In the following table I have gathered the Poisson's ratio and maximum zone-centre phonon frequency without LO shift of 9 crystals of three elements, which were obtained from PET-MAD-S 1.6 calculations carried out in UPET.

| crystal | structure | Poisson's ratio | max. phonon at Γ, no LO shift (cm⁻¹) |
|---|---|---|---|
| Mo2Si3Ge | Amm2 | 0.1415 | 396.7 |
| Mg3Se2S | P-3m1 | 0.2193 | 349.4 |
| TaNb2P3 | Cm | 0.2298 | 376.5 |
| NbAl6W | P4/mmm | 0.2339 | 375.2 |
| NbMo2N3 | P-6m2 | 0.2459 | 549.9 |
| PtSnTe4 | Imma | 0.2534 | 171.4 |
| GaInAs2 | P3m1 | 0.2695 | 242.4 |
| In4AsP3 | P3m1 | 0.3019 | 328.0 |
| LiAgCl2 | P4/mmm | 0.3631 | 207.4 |

There is a tendency in the table for a higher maximum zone-centre phonon frequency without LO shift to go together with a lower Poisson's ratio, even if not every crystal fits it. Not all crystals fit this pattern, as the case of NbMo2N3 and Mg3Se2S shows: the maximum zone-centre phonon frequency without LO shift of NbMo2N3 is higher (549.9 cm⁻¹ against 349.4 cm⁻¹), while its Poisson's ratio is higher (0.2459 against 0.2193).

Among the 3 crystals that contain niobium, the maximum zone-centre phonon frequency without LO shift averages 433.9 cm⁻¹, whereas the other crystals average 282.6 cm⁻¹. The maximum zone-centre phonon frequency without LO shift ranges from 171.4 cm⁻¹ for PtSnTe4, which has the lowest maximum zone-centre phonon frequency without LO shift, up to 549.9 cm⁻¹ for NbMo2N3, which has the highest maximum zone-centre phonon frequency without LO shift.